### Calculation results for crystals that contain hafnium, effective hole mass and volume per atom

Calculations with PBEsol in VASP 6.6.1 gave the effective hole mass and volume per atom of 9 crystals that contain hafnium. These values are collected in the table.

```
crystal        structure  hole mass (mₑ)  volume per atom (Å³)
HfSi2GeO8         P222_1            1.98                 10.40
Zr2Hf2TeSe3S4         P1            1.72                 30.84
CaHfO3          P6_3/mmc            1.58                 13.90
HfSi2SnO8           Imm2            1.57                 10.09
HfSiN2O               Cm            1.43                 14.07
HfTiSe4         I4_1/amd            0.80                 25.10
HfSnPb2O6           Amm2            0.63                 13.86
HfZnN2              R-3m            0.58                 10.93
HfSnCO               R3m            0.45                 16.57
```

Knowing the volume per atom of a crystal in this table says little about its effective hole mass. With 13.90 Å³ and 13.86 Å³, the volume per atom of CaHfO3 and HfSnPb2O6 is nearly the same. The effective hole mass of CaHfO3 is 1.58 mₑ, that of HfSnPb2O6 is 0.63 mₑ. The mean volume per atom is 13.15 Å³ for the 6 crystals that contain oxygen. It is 22.29 Å³ for the remaining ones. For Zr2Hf2TeSe3S4, the volume per atom is 30.84 Å³. No other crystal here reaches that. At the other end stands HfSi2SnO8, with 10.09 Å³.